Crystals of two elements compared by mean nearest-neighbour distance, band gap and Fermi velocity

This table covers 13 crystals of two elements and gives mean nearest-neighbour distance, band gap and Fermi velocity for each. The values come from PBE+D3 calculations run in GPAW.

| crystal | mean nearest-neighbour distance (Å) | band gap (eV) | mean Fermi velocity (×10⁵ m/s) |
|---|---|---|---|
| BiSb (rock salt) | 3.17 | 0.0 | 6.8 |
| CeP (rock salt) | 2.88 | 0.0 | 1.2 |
| CeN (rock salt) | 2.51 | 0.0 | 2.1 |
| NaIn2 (I4/mmm) | 3.25 | 0.0 | 9.2 |
| CuSe (P4/nmm) | 2.43 | 0.0 | 4.6 |
| CdSe (rock salt) | 2.83 | 0.0 | 4.2 |
| InS (rock salt) | 2.81 | 0.0 | 7.7 |
| BiSb (zinc blende) | 3.06 | 0.0 | 5.3 |
| AuSn (NiAs type) | 2.84 | 0.0 | 11.5 |
| ZnCu (R-3m) | 2.57 | 0.0 | 11.6 |
| AuSn2 (fluorite) | 2.91 | 0.0 | 9.5 |
| CeC (rock salt) | 2.58 | 0.0 | 2.8 |
| CeS (rock salt) | 2.82 | 0.0 | 1.3 |

The largest mean nearest-neighbour distance belongs to NaIn2 (3.25 Å), and the smallest mean nearest-neighbour distance to CuSe (2.43 Å). No clear link between mean nearest-neighbour distance and Fermi velocity appears here. In mean nearest-neighbour distance, InS and CeS are close, at 2.81 Å and 2.82 Å. In Fermi velocity they are far apart, at 7.7 ×10⁵ m/s and 1.3 ×10⁵ m/s. Measured band gaps are usually larger than those from PBE+D3.